# Crystals of space group Cm that contain phosphorus and their calculated volume per atom, density and formation energy

Using CP2K 2026.2 with PBE, the volume per atom, density and formation energy were calculated for 16 crystals of space group Cm that contain phosphorus, and the results are collected below.

```
crystal	volume per atom (Å³)	density (g/cm³)	formation energy (eV/atom)
Hf5PCN3	12.97	12.515	-1.4577
ReWP4	14.67	9.318	-0.3453
Hf5P3CN	15.76	10.653	-1.2342
TaNbP2	15.98	8.721	-1.0033
Ta2Nb2AsP3	16.36	9.076	-0.9042
Nb4AsP3	16.46	6.804	-0.9438
Ta2W2Mo2As5P	16.57	11.084	-0.2480
Nb3AsP2	16.70	6.886	-0.9018
TaAsP	17.19	9.239	-0.5865
Ta3NbAs4P4	17.25	8.498	-0.5892
Ga2AsP	22.46	4.534	-0.3889
In5AsP3N	24.82	5.057	-0.1130
Al3Sb3As4P2	25.00	4.471	-0.1581
Ga2In4As3P3	26.20	4.839	-0.2742
Ga2In2BiP3	26.58	5.239	-0.1724
AlIn4Sb2P3	28.93	4.721	-0.2108
```

Of all entries, the volume per atom is largest for AlIn4Sb2P3, at 28.93 Å³, and smallest for Hf5PCN3, at 12.97 Å³. As a rule, though not without exception, the crystals with a higher density show a smaller volume per atom.

The tendency does not hold for Ga2In2BiP3 and Ga2AsP. Although Ga2In2BiP3 has a higher density (5.239 g/cm³, against 4.534 g/cm³ for Ga2AsP), its volume per atom of 26.58 Å³ is larger than the 22.46 Å³ of Ga2AsP. The higher density of Ga2In2BiP3 relative to Ga2AsP arises despite its larger volume per atom. The explanation lies wholly in the mean atomic mass, which is 84 u for Ga2In2BiP3 and 61 u for Ga2AsP. Ta2W2Mo2As5P and TaNbP2 also do not follow the trend. The density is higher for Ta2W2Mo2As5P (11.084 g/cm³) than for TaNbP2 (8.721 g/cm³), while the volume per atom of Ta2W2Mo2As5P (16.57 Å³) is larger than that of TaNbP2 (15.98 Å³). That Ta2W2Mo2As5P is denser than TaNbP2 while having the larger volume per atom is explained by atomic mass alone. Its atoms average 111 u, whereas those of TaNbP2 average 84 u. Separating the table into the 4 crystals that contain indium and the rest gives mean values of volume per atom of 26.63 Å³ and 17.28 Å³, respectively. Whether all of these crystals can be made is not addressed by calculations of this type, and some of them are purely hypothetical.